### Elastic constant C11, formation energy and elastic constant C44 of crystals that contain chlorine

The table below lists the elastic constant C11, formation energy and elastic constant C44 of 8 crystals that contain chlorine, calculated with MACE-MPA-0+D3(BJ) in MACE. The values of the mean atomic mass derive from the formula of each crystal, not from the calculations.

| crystal | structure | C11 (GPa) | formation energy (eV/atom) | mean atomic mass (u) | C44 (GPa) |
|---|---|---|---|---|---|
| Hf2BrN2Cl | R3m | 172.0 | -2.010 | 83 | 12.0 |
| SrCaPCl | P4/mmm | 76.5 | -1.738 | 49 | 22.2 |
| La2GeCl2 | R-3m | 70.0 | -1.820 | 84 | 11.7 |
| Cs2BaPbCl6 | P4/mmm | 49.8 | -2.088 | 82 | 4.2 |
| CsBaBr2Cl | P4/mmm | 41.9 | -2.321 | 93 | 2.3 |
| RbNiCl3 | P6_3/mmc | 37.1 | -1.378 | 50 | 5.5 |
| RbZnCl3 | P6_3/mmc | 36.5 | -1.689 | 51 | 1.8 |
| GaSbI3Cl3 | P3 | 23.2 | -0.935 | 85 | 0.1 |

Among the crystals considered, Hf2BrN2Cl has the highest elastic constant C11 (172.0 GPa) and GaSbI3Cl3 the lowest (23.2 GPa). Crystals with a higher elastic constant C44 tend to have a higher elastic constant C11 as well. An exception is SrCaPCl: its elastic constant C44 (22.2 GPa) is higher than that of Hf2BrN2Cl (12.0 GPa), yet its elastic constant C11 (76.5 GPa) is lower than that of Hf2BrN2Cl (172.0 GPa).